Point defects in crystals that contain indium and their calculated distance to the site's neighbours, change in volume per atom and maximum gap near the Fermi level

Listed below are the distance to the site's neighbours, change in volume per atom and maximum gap near the Fermi level of 8 point defects in crystals that contain indium, as calculated using PBEsol and the unnamed code.

| crystal | crystal structure | defect | mean distance to neighbours (Å) | change in volume (%) | max. gap near the Fermi level (eV) |
|---|---|---|---|---|---|
| Al3In3SbAs3P2 | P31m | Sn-doped, cell of 36 atoms | 2.6956 | 1.870 | 0.5 |
| InP | zinc blende | Sr-doped, cell of 32 atoms | 2.8503 | 2.504 | 0.6 |
| AlGaIn4P6 | Cm | Pb-doped, cell of 48 atoms | 2.6673 | 1.022 | 0.6 |
| ScInCdO4 | R3m | N-doped, cell of 28 atoms | 2.0480 | 0.702 | 0.7 |
| AlGaIn2N4 | Cm | 25% Si | 1.7884 | -0.703 | 0.8 |
| ScIn2Cu3O6 | C2/m | Cl-doped, cell of 36 atoms | 2.1810 | 2.917 | 0.8 |
| Al2GaIn2P5 | R3m | Si-doped, cell of 40 atoms | 2.2857 | -1.682 | 0.9 |
| Al2GaInO6 | R3 | Sn-doped, cell of 40 atoms | 2.0856 | 3.888 | 2.6 |

The change in volume per atom is largest for Sn-doped Al2GaInO6 (3.888 %) and smallest for Si-doped Al2GaIn2P5 (-1.682 %). The change in volume per atom and the distance to the site's neighbours appear to be unrelated in this table. The mean change in volume per atom is 2.502 % for the 3 crystals that contain oxygen and 0.602 % for the rest of the set.